I ran r2SCAN+rVV10 calculations in the unnamed plane-wave code for 13 rhenium-doped crystals, and the table gives the change in volume per atom, distance to the site's neighbours and gap between filled and empty levels that came out of them.

| crystal | crystal structure | defect | change in volume (%) | mean distance to neighbours (Å) | gap between filled and empty levels (eV) |
|---|---|---|---|---|---|
| InGaZnO4 | R3m | Re-doped, cell of 28 atoms | 2.7 | 2.02 | 0.0 |
| SiC | P6_3mc | Re-doped, cell of 32 atoms | 2.2 | 1.99 | 0.0 |
| GaN | wurtzite | Re-doped, cell of 36 atoms | 1.2 | 2.02 | 0.0 |
| SiGe | zinc blende | Re-doped, cell of 54 atoms | 0.3 | 2.41 | 0.0 |
| WMoSeS3 | P3m1 | Re-doped, cell of 24 atoms | 0.0 | 2.39 | 0.0 |
| LaNbO4 | I4_1/a | Re-doped, cell of 48 atoms | 0.0 | 1.85 | 1.3 |
| ZnTe | zinc blende | Re-doped, cell of 32 atoms | -0.2 | 2.59 | 0.0 |
| WMoTe2S2 | P-6m2 | Re-doped, −1.6% biaxial strain in the (0001) plane, cell of 24 atoms | -0.3 | 2.41 | 0.0 |
| InSe | R3m | Re-doped, cell of 28 atoms | -1.0 | 2.45 | 0.6 |
| SnS2 | CdI2 type | Re-doped, cell of 27 atoms | -1.2 | 2.43 | 0.6 |
| InP | wurtzite | Re-doped, cell of 36 atoms | -1.4 | 2.31 | 0.4 |
| HfS2 | CdI2 type | Re-doped, cell of 27 atoms | -1.6 | 2.45 | 0.9 |
| Sb2Te3 | R-3m | Re-doped, cell of 35 atoms | -1.8 | 2.74 | 0.0 |

A larger distance to the site's neighbours usually goes with a smaller change in volume per atom here. Re-doped ZnTe and Re-doped InP go against this: with 2.59 Å against 2.31 Å, Re-doped ZnTe has the larger distance to the site's neighbours, while its change in volume per atom (-0.2 %) is larger than that of Re-doped InP (-1.4 %). The same kind of exception occurs with Re-doped InGaZnO4 and Re-doped LaNbO4. Although Re-doped InGaZnO4 has a larger distance to the site's neighbours (2.02 Å, versus 1.85 Å for Re-doped LaNbO4), its change in volume per atom is larger, namely 2.7 % versus 0.0 %.